# Maximum shift of a host atom and density of states near the Fermi level of point defects in crystals that contain vanadium

Listed below are 11 point defects in crystals that contain vanadium together with their maximum shift of a host atom and density of states near the Fermi level. All values were obtained from PBE calculations performed in the unnamed code.

```
crystal   crystal structure                                              defect  max. shift of a host atom (Å)  DOS within 0.4 eV of the Fermi level (states/eV per atom)
Ba2VSbO6             P4/mmm                   Cu interstitial, cell of 31 atoms                          0.485                                                      0.300
V5Si3              P6_3/mcm                        Si vacancy, cell of 31 atoms                          0.303                                                      0.912
V2Si3C5                P3m1    C-on-Si antisite (site 3 of 3), cell of 40 atoms                          0.230                                                      0.395
NbVO4                  Pmma  O vacancy (next to 1 Nb and 2 V), cell of 23 atoms                          0.152                                                      0.433
Nb2V2CN3                 Cm  N vacancy (next to 2 Nb and 4 V), cell of 31 atoms                          0.133                                                      0.511
Ta2VN3                   P3           V vacancy (6-fold site), cell of 35 atoms                          0.096                                                      0.235
TiV3O8                   Cm    Ti-on-V antisite (6-fold site), cell of 36 atoms                          0.077                                                      0.371
TaNbVN3                Amm2                  V-on-Ta antisite, cell of 30 atoms                          0.043                                                      0.169
Ta2NbVN4                 Cm    V-on-Ta antisite (site 1 of 2), cell of 24 atoms                          0.036                                                      0.137
Ta2VB6                 R-3m                  Ta-on-V antisite, cell of 36 atoms                          0.030                                                      0.376
V2MnFe               P4/mmm                 Fe-on-Mn antisite, cell of 32 atoms                          0.011                                                      0.957
```

These data do not suggest a clear dependence of the maximum shift of a host atom on the density of states near the Fermi level. Values of the maximum shift of a host atom lie between 0.011 Å, for the Fe-on-Mn antisite in V2MnFe, and 0.485 Å, for the Cu interstitial in Ba2VSbO6. Separating the 4 crystals that contain tantalum from the others gives mean values of the maximum shift of a host atom of 0.051 Å and 0.199 Å, respectively.